# The minimum direct gap and volume per atom of crystals of space group Fm-3m

The 8 crystals of space group Fm-3m in the following table are characterised by their minimum direct gap and volume per atom, each value being the result of a calculation with vdW-DF-C09 in SIESTA 5.4.2.

| crystal | minimum direct gap (eV) | volume per atom (Å³) |
|---|---|---|
| Ba2ZrTiO6 | 2.32 | 13.615 |
| ScTaPb2O6 | 2.54 | 13.366 |
| CaPbF6 | 3.15 | 20.034 |
| ScTaGe2O6 | 1.60 | 12.757 |
| Cs2AgBiCl6 | 2.71 | 30.833 |
| Mg2ScTaO6 | 1.18 | 12.475 |
| NaPF6 | 7.08 | 14.287 |
| Ba2ZrPbO6 | 1.96 | 15.351 |

The volume per atom broadly follows the minimum direct gap, so that crystals whose minimum direct gap is larger tend to have a volume per atom that is larger too. A departure from this tendency is seen for ScTaPb2O6 and Ba2ZrPbO6. Of the two, ScTaPb2O6 has the larger minimum direct gap, 2.54 eV compared with 1.96 eV, whereas its volume per atom, 13.366 Å³, is smaller than the 15.351 Å³ of Ba2ZrPbO6.